## A comparison of crystals that contain lanthanum by elastic constant C13, effective electron mass, shear modulus and elastic constant C12

In the table I have put together the elastic constant C13, effective electron mass, shear modulus and elastic constant C12 of 10 crystals that contain lanthanum. I calculated every value myself in the unnamed plane-wave code at the PBEsol level.

```
crystal             C13 (GPa)  electron mass (mₑ)  shear modulus (GPa)  C12 (GPa)
LaH2F (P6/mmm)            9.1               1.642                22.52       31.8
LaTaGe2O8 (I-4m2)       123.0               0.427                65.45       59.0
LaTaSiGeO8 (I-4m2)      133.0               0.615                74.07       59.9
NaLaSn2O6 (P4/mmm)       97.6               0.220                79.71       74.7
La2HS2F (P-6m2)          51.1               0.429                51.74       78.1
LaScAl2O6 (P-3m1)       154.3               0.412                69.28      127.1
LaYAl2O6 (P-3m1)        146.1               0.396                63.57      130.4
La4Y2O9 (R3)             87.2               1.110                39.59      138.4
LaAl2GaO6 (R3)          101.5               0.374                90.35      139.6
La2ZnSiO6 (R-3)         117.6               1.552                56.51      159.8
```

As far as I can see, the effective electron mass tends to be smaller where the shear modulus is higher, with some exceptions. For LaTaSiGeO8 and LaYAl2O6, the relation is reversed. The shear modulus of LaTaSiGeO8 is higher (74.07 GPa against 63.57 GPa), but its effective electron mass is larger (0.615 mₑ against 0.396 mₑ).